## Table of volumes per atom for crystals that contain selenium

The table below lists the volumes per atom of 10 crystals that contain selenium, calculated with TM in VASP 6.6.1. As a quantity determined by the formula, the mean atomic mass is not among the calculated results.

| crystal | structure | volume per atom (Å³) | mean atomic mass (u) |
|---|---|---|---|
| HgSe | wurtzite | 29.3 | 139.78 |
| Sn4TeSe3 | Cmmm | 27.6 | 104.92 |
| Ag2HgSnSe2S2 | Fmm2 | 26.0 | 94.64 |
| TeSe3 | R-3c | 23.7 | 91.13 |
| Cu3AsSe4 | P-43m | 21.1 | 72.68 |
| Al3InSe4 | Pm-3m | 20.9 | 63.96 |
| Cu3PSe4 | P-43m | 20.2 | 67.19 |
| Ga2CuPSeS | C222_1 | 20.0 | 57.50 |
| ZnSe | rock salt | 18.4 | 72.18 |
| SrMnSeO6 | P312 | 12.6 | 35.28 |

Of the crystals listed, HgSe has the largest volume per atom, at 29.3 Å³, and SrMnSeO6 has the smallest, at 12.6 Å³. As a rule, though with some exceptions, the mean atomic mass is higher for crystals whose volume per atom is larger. Compared with ZnSe, Al3InSe4 has a larger volume per atom (20.9 Å³ versus 18.4 Å³) but a lower mean atomic mass (63.96 u versus 72.18 u), contrary to the general pattern.